A comparison of effective electron mass, refractive index and band gap across crystals that contain phosphorus

Calculations with r2SCAN, performed in the unnamed code, provide the effective electron mass, refractive index and band gap of the 6 crystals that contain phosphorus gathered in the following table. Before these calculations, the crystal structures had been relaxed with PBEsol. Note that the mean atomic mass is determined by the composition, not by the calculations.

```
crystal	structure	mean atomic mass (u)	electron mass (mₑ)	long-wavelength refractive index	band gap (eV)
Al2AsP	R3m	39.96	0.319	2.78	1.72
GaAlP2	Pmc2_1	39.66	0.311	2.88	1.71
B6P5N	P31m	19.48	0.325	2.91	0.98
B3P2N	Cmc2_1	18.06	0.358	2.84	1.89
B2PN	Cm	16.65	0.393	2.71	2.15
B6PN5	P31m	13.82	0.400	2.32	4.00
```

At one end of the range stands B6PN5, with an effective electron mass of 0.400 mₑ, and at the other GaAlP2, with 0.311 mₑ. A larger effective electron mass generally goes along with a lower mean atomic mass in this set. An example of an exception is provided by Al2AsP and GaAlP2. The effective electron mass is larger for Al2AsP (0.319 mₑ) than for GaAlP2 (0.311 mₑ), but the mean atomic mass is higher for Al2AsP, at 39.96 u against 39.66 u.